This report covers 8 crystals that contain copper. Their elastic constant C11, density, elastic constant C33 and Young's modulus were obtained from EAM calculations carried out with LAMMPS 22 Jul 2025.

<table>
<tr><th>crystal</th><th>C11 (GPa)</th><th>density (g/cm³)</th><th>C33 (GPa)</th><th>Young's modulus (GPa)</th></tr>
<tr><td>Co2NiCu2 (R3m)</td><td>260</td><td>8.9</td><td>267.8</td><td>166.44</td></tr>
<tr><td>Co9Cu5 (P3m1)</td><td>243</td><td>8.8</td><td>289.5</td><td>163.33</td></tr>
<tr><td>Co2Cu4PdPt (P4mm)</td><td>207</td><td>11.3</td><td>164.4</td><td>126.82</td></tr>
<tr><td>CoCuPt (P3m1)</td><td>266</td><td>14.1</td><td>258.4</td><td>136.71</td></tr>
<tr><td>CoCu2 (CdI2 type)</td><td>236</td><td>8.9</td><td>244.9</td><td>146.86</td></tr>
<tr><td>Al5Cu (R-3c)</td><td>150</td><td>3.4</td><td>123.7</td><td>87.02</td></tr>
<tr><td>CoCu3 (P6_3/mmc)</td><td>220</td><td>8.8</td><td>254.9</td><td>141.03</td></tr>
<tr><td>NiCu (P4/mmm)</td><td>270</td><td>8.9</td><td>198.2</td><td>190.95</td></tr>
</table>

In the elastic constant C11 column the two ends are NiCu and Al5Cu: NiCu has the highest elastic constant C11 with 270 GPa, and Al5Cu the lowest elastic constant C11 with 150 GPa. Most crystals with a higher Young's modulus also show a higher elastic constant C11, but this holds as a tendency rather than a rule. Compare Co9Cu5 with CoCuPt. Although Co9Cu5 has a higher Young's modulus (163.33 GPa versus 136.71 GPa), its elastic constant C11 is lower (243 GPa versus 266 GPa).